**Results for crystals that contain tellurium: band gap and effective hole mass**

This table holds the calculated band gap and effective hole mass of 6 crystals that contain tellurium. The calculations were done in GPAW 26.7.0 at the LDA level. The crystal structures had been relaxed with HSE06+D3 before these calculations. The mean atomic mass is taken from the formula of each crystal rather than from the calculations.

| crystal | structure | band gap (eV) | hole mass (mₑ) | mean atomic mass (u) |
|---|---|---|---|---|
| Bi2TeSeS | C2/m | 0.313 | 0.2 | 131 |
| Te2C | rutile | 1.301 | 0.7 | 89 |
| Al3GaTe10 | P1 | 0.701 | 0.5 | 102 |
| Bi4TeSe3S2 | Cm | 0.316 | 0.3 | 126 |
| SiBiTe3 | R-3 | 0.700 | 0.7 | 124 |
| AlGa3Te10 | P1 | 0.536 | 0.5 | 108 |

The largest band gap in the table belongs to Te2C, with 1.301 eV, and the smallest to Bi2TeSeS, with 0.313 eV. The band gap and the mean atomic mass tend to move in opposite directions: where the band gap is larger, the mean atomic mass is usually lower. An exception: SiBiTe3 has a band gap of 0.700 eV and AlGa3Te10 one of 0.536 eV, so the band gap of SiBiTe3 is larger. Even so, the mean atomic mass of SiBiTe3 (124 u) is higher than that of AlGa3Te10 (108 u). Al3GaTe10 and SiBiTe3 have nearly the same band gap (0.701 eV and 0.700 eV), but clearly different values of the mean atomic mass: 102 u and 124 u. The 3 crystals that contain bismuth have a mean band gap of 0.443 eV, while the others average 0.846 eV.

As a rule, band gaps from LDA are smaller than those found by measurement.